### Point defects in crystals that contain phosphorus and their calculated distance to the site's neighbours and change in volume per atom

Calculated values of the distance to the site's neighbours and change in volume per atom for 8 point defects in crystals that contain phosphorus are summarized below. The calculations used PBEsol as implemented in VASP.

```
crystal      crystal structure                                          defect  mean distance to neighbours (Å)  change in volume (%)
Ga2PN                     P3m1                      Al-doped, cell of 36 atoms                           1.8778                -0.056
Ga2In3As3P2                R3m                                        11.1% Si                           2.4536                -0.558
Al2PN                     P3m1  25% Sn, −2% biaxial strain in the (0001) plane                           2.6876                 6.368
Ga2InAsP2                 P3m1                                          25% Si                           2.4869                 1.244
GaIn2P3                   P3m1                                        8.33% Ge                           2.5735                 0.784
Mn2P                     P-62m                       S-doped, cell of 27 atoms                           2.2538                -0.475
In5SbP4                  I-4m2                                         12.5% S                           2.6354                 1.443
In4SbP3                  P-43m                       S-doped, cell of 32 atoms                           2.6587                 0.605
```

The change in volume per atom ranges from -0.558 % for Ga2In3As3P2 with 11.1% Si to 6.368 % for Al2PN with 25% Sn. As a rule, though not without exceptions, the crystals with the larger distances to the site's neighbours also show the larger changes in volume per atom. An example that departs from the trend is Ga2In3As3P2 with 11.1% Si. Its distance to the site's neighbours of 2.4536 Å lies above the 1.8778 Å of Al-doped Ga2PN, yet its change in volume per atom is smaller: -0.558 % against -0.056 %. For Al2PN with 25% Sn and S-doped In4SbP3, the distance to the site's neighbours is nearly the same, 2.6876 Å and 2.6587 Å, whereas the change in volume per atom differs clearly, 6.368 % compared with 0.605 %.